### Computed values of band gap, surface energy, electron affinity and mean nearest-neighbour distance in films with (100) faces

Below are band gap, surface energy, electron affinity and mean nearest-neighbour distance for 9 films with (100) faces. Every value is a calculated result. The calculations used PBE and were run in the unnamed plane-wave code.

```
crystal        crystal structure    film  band gap (eV)  surface energy (J/m²)  electron affinity (eV)  mean nearest-neighbour distance (Å)
Nb2S5(100)                    C2  19.5 Å           0.65                   0.12                   5.633                                 2.29
KAlF4(100)                 I-4m2  14.6 Å           6.17                   0.17                   2.734                                 1.88
La4Se3N2(100)               Pnnm   7.2 Å           1.39                   0.59                   3.637                                 2.57
GaAlAs2(100)              Pmn2_1  12.2 Å           1.02                   0.64                   4.106                                 2.47
TiSiO4(100)                 Cmmm   9.4 Å           0.69                   0.69                   6.747                                 1.79
SnO2(100)               P4_2/nmc  10.8 Å           0.36                   0.83                   6.302                                 2.08
ZrO2(100)               P4_2/nmc  10.9 Å           3.55                   0.89                   2.379                                 2.04
AlGaTeO6(100)            P-42_1m   4.6 Å           1.84                   0.90                   6.173                                 1.82
Sc3Al2N5(100)               C2/m  13.9 Å           0.98                   1.74                   3.525                                 2.04
```

The largest band gap in the table is that of KAlF4(100), 6.17 eV. The smallest is that of SnO2(100), 0.36 eV. In this table, a larger electron affinity tends to go with a smaller band gap. The tendency has exceptions. Compare AlGaTeO6(100) with Sc3Al2N5(100). The electron affinity is 6.173 eV for AlGaTeO6(100) and 3.525 eV for Sc3Al2N5(100), so it is larger for AlGaTeO6(100). The band gap is 1.84 eV for AlGaTeO6(100) and 0.98 eV for Sc3Al2N5(100), which is larger for AlGaTeO6(100).